**Poisson's ratio and volume per atom computed for crystals that contain aluminium**

The table below lists the Poisson's ratio and volume per atom of 15 crystals that contain aluminium, calculated with PBEsol in Quantum ESPRESSO.

```
crystal    structure  Poisson's ratio  volume per atom (Å³)
Al2GaB3N6       P31m           0.2620                  8.32
SrTiAl2O6     P4/mmm           0.2353                  9.81
MgAlInO4         R3m           0.3215                 11.17
Al2NiRu       P4/mmm           0.2624                 12.51
AlOs       CsCl type           0.2821                 13.40
AlGa2PN2       I-4m2           0.2718                 13.50
Al3Mo2        I4/mmm           0.3152                 15.09
Al5W          P6_322           0.1914                 15.11
Al2CS          P-4m2           0.2616                 15.17
Al3P2N          Imm2           0.2770                 16.44
CaAl2Si2       P-3m1           0.2372                 20.57
Al2Se2S           Cm           0.2409                 23.39
Al3SbAsP        P3m1           0.2679                 23.96
Al4Sb3As        P3m1           0.2764                 27.52
GaAlSb2         P3m1           0.2581                 28.75
```

Among the crystals considered, MgAlInO4 has the highest Poisson's ratio (0.3215) and Al5W the lowest (0.1914). Within this set, the Poisson's ratio does not vary in any consistent way with the volume per atom.